The Young's modulus, volume per atom, Poisson's ratio and density of crystals of 5 elements

For 10 crystals of 5 elements, the Young's modulus, volume per atom, Poisson's ratio and density were calculated with PBEsol in GPAW 26.7.0. The values are collected in the following table.

| crystal | structure | Young's modulus (GPa) | volume per atom (Å³) | Poisson's ratio | density (g/cm³) |
|---|---|---|---|---|---|
| CdCu2SiSe2S2 | Fmm2 | 73 | 20.3 | 0.34 | 5.0 |
| BaSrZrTiO6 | F-43m | 256 | 13.2 | 0.25 | 5.8 |
| Be2SiGeAs2P2 | P1 | 148 | 18.1 | 0.21 | 3.8 |
| AlCdAgHgTe4 | I-4 | 43 | 31.9 | 0.34 | 6.2 |
| CaMgInAgSe4 | I-4 | 24 | 28.6 | 0.41 | 4.4 |
| Ti2SiGeN4O2 | P1 | 105 | 14.8 | 0.30 | 3.2 |
| Zn3Al3As2PS3 | Cm | 98 | 20.7 | 0.29 | 3.7 |
| Sr3Ga3SiGe2H3 | R3 | 101 | 18.6 | 0.18 | 4.8 |
| Mg3CdTe2SeS | Pmm2 | 38 | 28.8 | 0.36 | 4.0 |
| BaSrHfTiO6 | I-4 | 249 | 13.1 | 0.26 | 6.9 |

With 256 GPa, the Young's modulus of BaSrZrTiO6 is the highest in the table. That of CaMgInAgSe4, 24 GPa, is the lowest. The table shows a tendency for the volume per atom to be smaller in crystals whose Young's modulus is higher. The comparison of AlCdAgHgTe4 with CaMgInAgSe4 departs from the trend: the Young's modulus is 43 GPa for AlCdAgHgTe4 and 24 GPa for CaMgInAgSe4, but the volume per atom is 31.9 Å³ and 28.6 Å³, so AlCdAgHgTe4 has the larger value. The 3 crystals that contain oxygen have a mean Young's modulus of 203 GPa, while the others average 75 GPa. Not all of these crystals are necessarily accessible in practice. The calculations do not address this, and some exist only on paper.